Table of lattice parameter b and density for crystals of space group P2_1/c that contain arsenic

The following table covers 7 crystals of space group P2_1/c that contain arsenic. The lattice parameter b and density given there were calculated in the unnamed plane-wave code with r2SCAN.

```json
[
  {"crystal": "FeAsS", "b (Å)": 5.6429, "density (g/cm³)": 6.337},
  {"crystal": "CoAs2", "b (Å)": 5.8483, "density (g/cm³)": 7.536},
  {"crystal": "IrAs2", "b (Å)": 6.0969, "density (g/cm³)": 10.733},
  {"crystal": "NiPtAs4", "b (Å)": 5.8910, "density (g/cm³)": 8.994},
  {"crystal": "RhAs2", "b (Å)": 6.1051, "density (g/cm³)": 8.009},
  {"crystal": "FeAsSe", "b (Å)": 5.8378, "density (g/cm³)": 7.401},
  {"crystal": "LaAs2", "b (Å)": 6.9795, "density (g/cm³)": 6.276}
]
```

I see no clear relation between the lattice parameter b and the density in this table. In the series CoAs2 7.536 g/cm³, RhAs2 8.009 g/cm³, IrAs2 10.733 g/cm³, where only one element changes down a group of the periodic table, the density rises at each step. In the table, IrAs2 has the highest density and LaAs2 the lowest density, with values of 10.733 g/cm³ and 6.276 g/cm³ respectively. For IrAs2 and RhAs2, the lattice parameter b hardly differs (6.0969 Å against 6.1051 Å), while the density differs clearly (10.733 g/cm³ against 8.009 g/cm³).